Calculated distance to the site's neighbours and density of states near the Fermi level of point defects in crystals that contain tantalum

For 16 point defects in crystals that contain tantalum, the distance to the site's neighbours and density of states near the Fermi level were calculated with r2SCAN, using the unnamed code, and are collected in the following table.

| crystal | crystal structure | defect | mean distance to neighbours (Å) | DOS within 0.4 eV of the Fermi level (states/eV per atom) |
|---|---|---|---|---|
| Ta3Mo3N4 | P4mm | 25% O | 2.22 | 0.309 |
| Ta6NbC7 | Immm | 16.7% Hf | 2.27 | 0.293 |
| Ta2SiGe | Pmm2 | Sn-doped, cell of 32 atoms | 2.96 | 0.386 |
| TaCo3 | Cu3Au type | 25% W | 2.52 | 0.775 |
| TaWMo | I4mm | 11.1% Nb | 2.97 | 0.440 |
| TaWMo2N4 | P-6m2 | Sn-doped, cell of 32 atoms | 2.39 | 0.301 |
| TiTaC2 | Pmmn | V-doped, cell of 32 atoms | 2.18 | 0.293 |
| TaNb4N5 | P-6m2 | 20% C | 2.23 | 0.305 |
| Ba3TiTa2O9 | P-3m1 | N-doped, cell of 45 atoms | 1.98 | 0.234 |
| Ta2GaC | P6_3/mmc | Hg-doped, cell of 32 atoms | 3.00 | 0.349 |
| TaWN2 | Pmm2 | O-doped, cell of 24 atoms | 2.26 | 0.415 |
| Ta | bcc | Y-doped, cell of 32 atoms | 2.96 | 1.260 |
| TaCo2 | cubic Laves | Rh-doped, cell of 24 atoms | 2.46 | 1.018 |
| TaC | rock salt | N-doped, cell of 32 atoms | 2.30 | 0.279 |
| Ta5Te2 | – | Sb-doped, sheet, cell of 28 atoms | 3.13 | 0.567 |
| TaPbS2 | P6_3/mmc | 25% Ga | 2.74 | 0.319 |

The density of states near the Fermi level and the distance to the site's neighbours broadly rise together: the crystals with a higher density of states near the Fermi level mostly have a larger distance to the site's neighbours. An exception is seen with Rh-doped TaCo2 and Hg-doped Ta2GaC: Rh-doped TaCo2 has the higher density of states near the Fermi level (1.018 states/eV per atom against 0.349 states/eV per atom), yet its distance to the site's neighbours (2.46 Å) is smaller than that of Hg-doped Ta2GaC (3.00 Å). The density of states near the Fermi level ranges from 0.234 states/eV per atom for N-doped Ba3TiTa2O9 to 1.260 states/eV per atom for Y-doped Ta.